## Formation energy, elastic constant C13 and elastic constant C33 across crystals of space group I4/mmm

For 8 crystals of space group I4/mmm, we calculated the formation energy, elastic constant C13 and elastic constant C33. The calculations used PET-OMAD-S and were carried out in UPET 0.3.1.

| crystal | formation energy (eV/atom) | C13 (GPa) | C33 (GPa) |
|---|---|---|---|
| Ta3NbC4 | -0.676 | 131 | 632 |
| ScZr2C3 | -0.709 | 94 | 424 |
| YGaIn2N4 | -0.392 | 128 | 360 |
| LuRu2Si2 | -0.851 | 114 | 236 |
| La3TeS2 | -1.773 | 8 | 167 |
| La2Sb | -0.906 | 44 | 89 |
| NaLi2Ga2 | -0.045 | 14 | 44 |
| Na2Mg5Sn3 | -0.196 | 22 | 43 |

NaLi2Ga2 has the highest formation energy in the table. The lowest belongs to La3TeS2. There is no clear link between the formation energy and the elastic constant C33 in these crystals.